The table lists the band gaps of 6 crystals of space group R-3m, calculated with WC in FLEUR. All structures used here had previously been relaxed with rev-vdW-DF2. The mean atomic mass column is derived from the formula, not from the calculations.

\begin{tabular}{lrr}
\hline
crystal & mean atomic mass (u) & band gap (eV) \\
\hline
NiBr2 & 72.8 & 0.5 \\
Ga2Te2Se & 94.7 & 0.0 \\
C & 12.0 & 0.0 \\
MnBi2S4 & 85.9 & 0.7 \\
NiCl2 & 43.2 & 0.9 \\
PbBi2Te4 & 162.2 & 0.4 \\
\hline
\end{tabular}

The mean atomic mass and the band gap do not appear to be related in any consistent way here.